### Data on crystals that contain nickel: bulk moduli

The bulk moduli of the 8 crystals that contain nickel in the following table are calculated values, obtained with r2SCAN as implemented in the unnamed plane-wave code. Unlike the other columns, the mean atomic mass is derived from the formula rather than calculated.

```json
[
  {"crystal": "KNiF3 (cubic perovskite)", "mean atomic mass (u)": 31.0, "bulk modulus (GPa)": 89},
  {"crystal": "SiNi (Pnma)", "mean atomic mass (u)": 43.4, "bulk modulus (GPa)": 180},
  {"crystal": "Ni3CuN (Pm-3m)", "mean atomic mass (u)": 50.7, "bulk modulus (GPa)": 219},
  {"crystal": "Rb2NiO2 (I4/mmm)", "mean atomic mass (u)": 52.3, "bulk modulus (GPa)": 29},
  {"crystal": "FeNi (R-3m)", "mean atomic mass (u)": 57.3, "bulk modulus (GPa)": 185},
  {"crystal": "GaNi (CsCl type)", "mean atomic mass (u)": 64.2, "bulk modulus (GPa)": 176},
  {"crystal": "NiSb (NiAs type)", "mean atomic mass (u)": 90.2, "bulk modulus (GPa)": 124},
  {"crystal": "LaNi (Cmcm)", "mean atomic mass (u)": 98.8, "bulk modulus (GPa)": 53}
]
```

The values give no clear sign that the mean atomic mass depends on the bulk modulus here.